# Crystals that contain potassium: effective electron mass and band gap

The table below gives the effective electron mass and band gap of 13 crystals that contain potassium, calculated with PBE in FLEUR. Each structure had first been relaxed with PBEsol. The mean atomic mass is not a calculated result but follows from the formula.

```
crystal                   electron mass (mₑ)  band gap (eV)  mean atomic mass (u)
K4CdAs2 (R-3m)                         0.236          0.707                  59.8
K2S (antifluorite)                     0.363          2.481                  36.8
K2Se (antifluorite)                    0.324          2.204                  52.4
KZnF3 (cubic perovskite)               0.447          3.867                  32.3
K2MgZnF6 (Fm-3m)                       0.524          5.755                  28.2
KAgTe (P4/nmm)                         0.138          0.831                  91.5
K2Te (antifluorite)                    0.301          2.252                  68.6
K2BaS2 (P-3m1)                         0.337          2.815                  55.9
KLaHf2O6 (Fm-3m)                       3.307          2.738                  63.1
KHf2BiO6 (P4/mmm)                      0.451          2.272                  70.1
K2Na2H3Cl (I4/mmm)                     0.569          2.662                  20.3
KYS2 (R-3m)                            0.557          2.279                  48.0
K2Na2HCl3 (I4/mmm)                     1.338          3.986                  28.9
```

The largest band gap in the table belongs to K2MgZnF6, at 5.755 eV, and the smallest to K4CdAs2, at 0.707 eV. There is a general tendency for a larger band gap to be accompanied by a larger effective electron mass. K2MgZnF6 is an exception: its band gap is larger than that of KLaHf2O6 (5.755 eV against 2.738 eV), yet its effective electron mass is smaller (0.524 mₑ against 3.307 mₑ). Down the group the band gap changes direction along the way (K2S 2.481 eV, K2Se 2.204 eV, K2Te 2.252 eV).